## Computed formation energy, density and mean nearest-neighbour distance for a set of crystals that contain sodium

Each of the 7 crystals that contain sodium in the table has its formation energy, density and mean nearest-neighbour distance from a calculation with MACE-MPA-0, run in MACE 0.3.16.

```json
[
  {"crystal": "NaScSn2O6 (C2/m)", "formation energy (eV/atom)": -2.1544, "density (g/cm³)": 4.522, "mean nearest-neighbour distance (Å)": 2.04},
  {"crystal": "NaLi7O4 (P-43m)", "formation energy (eV/atom)": -1.7812, "density (g/cm³)": 2.045, "mean nearest-neighbour distance (Å)": 2.05},
  {"crystal": "Na2TaNbO6 (Pm)", "formation energy (eV/atom)": -2.6830, "density (g/cm³)": 5.352, "mean nearest-neighbour distance (Å)": 2.05},
  {"crystal": "Rb2NaTi2AgO6 (C2)", "formation energy (eV/atom)": -2.3329, "density (g/cm³)": 4.294, "mean nearest-neighbour distance (Å)": 2.11},
  {"crystal": "Na4TeO5 (P-1)", "formation energy (eV/atom)": -1.6646, "density (g/cm³)": 3.840, "mean nearest-neighbour distance (Å)": 2.12},
  {"crystal": "Na7LiSe4 (P-43m)", "formation energy (eV/atom)": -1.0877, "density (g/cm³)": 2.589, "mean nearest-neighbour distance (Å)": 2.90},
  {"crystal": "Na3Sb (Fm-3m)", "formation energy (eV/atom)": -0.4142, "density (g/cm³)": 3.016, "mean nearest-neighbour distance (Å)": 3.24}
]
```

In general, the formation energy is higher where the mean nearest-neighbour distance is larger, though not in every case. Na2TaNbO6 and NaScSn2O6 go against the tendency. With 2.05 Å against 2.04 Å, the mean nearest-neighbour distance of Na2TaNbO6 is larger, while its formation energy, -2.6830 eV/atom, is lower than that of NaScSn2O6, -2.1544 eV/atom. Of all entries, Na3Sb shows the highest formation energy and Na2TaNbO6 the lowest formation energy.